What follows are the calculated density and lattice parameter a of 10 crystals of space group P3m1 that contain antimony. The method was r2SCAN+D4, and the program was VASP 6.6.1. Unlike the other columns, the mean atomic mass is not a calculated value. It is read off the formula.

```
crystal	density (g/cm³)	a (Å)	mean atomic mass (u)
Al2SbAs	4.027	4.165	63
In2SbP	5.298	4.374	96
In2SbAs	5.621	4.452	107
Al2SbP	3.506	4.087	52
InAlSb2	5.012	4.471	96
Ga2SbP	5.035	4.064	73
Ga2SbAs	5.477	4.144	84
GaAlSb2	4.893	4.323	85
GaInSb2	5.612	4.454	107
AuSbPBr	6.900	3.665	107
```

At the top of the density scale sits AuSbPBr, with 6.900 g/cm³. At the bottom sits Al2SbP, with 3.506 g/cm³. As a rule, the density is higher where the mean atomic mass is higher.

Compare InAlSb2 with Ga2SbAs. The mean atomic mass is 96 u for InAlSb2 and 84 u for Ga2SbAs. The density is 5.012 g/cm³ for InAlSb2 and 5.477 g/cm³ for Ga2SbAs. So InAlSb2 has the higher mean atomic mass but the lower density. The atoms of InAlSb2 are heavier than those of Ga2SbAs, yet InAlSb2 is the less dense of the two. The reason is space. Each atom in InAlSb2 takes up 31.91 Å³, against 25.48 Å³ in Ga2SbAs. Density is mean atomic mass divided by volume per atom, so the extra room outweighs the extra mass. One more pair runs against the pattern, GaAlSb2 and Ga2SbP. Of the two, GaAlSb2 has the higher mean atomic mass, 85 u against 73 u. Its density is still lower, at 4.893 g/cm³ compared with 5.035 g/cm³ for Ga2SbP. The series Al2SbAs 4.027 g/cm³, Ga2SbAs 5.477 g/cm³, In2SbAs 5.621 g/cm³ swaps one element for the next one down its group. Each swap raises the density. The 4 crystals that contain aluminium have a mean density of 4.359 g/cm³. The others average 5.657 g/cm³.